### Crystals that contain barium: volume per atom and density

We calculated the volume per atom and density of 11 crystals that contain barium with MACE-MPA-0+D3(BJ), using MACE. The table collects the results. Mean atomic mass comes straight from the formula, not from the calculations.

```
crystal             mean atomic mass (u)  volume per atom (Å³)  density (g/cm³)
Ba2YGaS5 (Cmc2_1)                     66                  26.0             4.21
BaBr2 (Pnma)                          99                  33.7             4.88
BaHgO2 (R-3m)                         92                  24.2             6.35
Ba2ZrHfO6 (P4/mmm)                    64                  14.9             7.14
Ba2GaFe3O8 (P3)                       46                  17.0             4.47
BaCuF4 (Cmc2_1)                       46                  14.9             5.14
Ba2TaAlO6 (P4/mmm)                    58                  13.1             7.32
Ba3SrTa2O9 (P-3m1)                    67                  15.7             7.07
Ba2HfTiO6 (P4mm)                      60                  13.9             7.14
Ba2Cu2O3 (C2/m)                       64                  21.2             5.04
BaMnO3 (P6_3/mmc)                     48                  14.1             5.65
```

The volume per atom ranges from 13.1 Å³ for Ba2TaAlO6 up to 33.7 Å³ for BaBr2. Crystals with a higher density mostly have a smaller volume per atom. Ba2GaFe3O8 and BaHgO2 are one counterexample. The density of BaHgO2 (6.35 g/cm³) is higher than that of Ba2GaFe3O8 (4.47 g/cm³), but the volume per atom of BaHgO2 (24.2 Å³) is larger than that of Ba2GaFe3O8 (17.0 Å³). Mean atomic mass: 92 u for BaHgO2, 46 u for Ba2GaFe3O8. Density is this mass over the volume per atom, so although BaHgO2 has more volume per atom, its heavier atoms make it the denser of the two.